Calculations with PBE in Quantum ESPRESSO 7.5 give the maximum atomic spin moment and mean nearest-neighbour distance of the 15 crystals that contain copper collected in the table.

```
crystal     structure  max. spin moment of an atom (μB)  mean nearest-neighbour distance (Å)
Co3NiCu4       P4/mmm                               1.8                                 2.48
Cr2CuO4        spinel                               2.2                                 1.99
FeCu3          P4/mmm                               2.7                                 2.54
Al2Co2Cu         R-3m                               1.3                                 2.47
Mn2CoCuSb2        R3m                               3.6                                 2.53
Co7Cu            Cmm2                               1.8                                 2.47
CdCu2O3         I-4m2                               0.6                                 2.03
CrCuS2          P-3m1                               2.7                                 2.45
ZrTiCu2        P4/mmm                               0.4                                 2.69
Co2Cu          I4/mcm                               1.8                                 2.25
Mg3Cu5O8           Pm                               0.4                                 1.95
FeCu5Sn6          R-3                               2.0                                 2.60
Ni3Cu            Pmmm                               0.6                                 2.48
NiCuF4           Cmmm                               1.6                                 2.01
K2FeCuH6       P4/mmm                               1.7                                 1.88
```

Knowing the mean nearest-neighbour distance of a crystal in this table tells us little about its maximum atomic spin moment.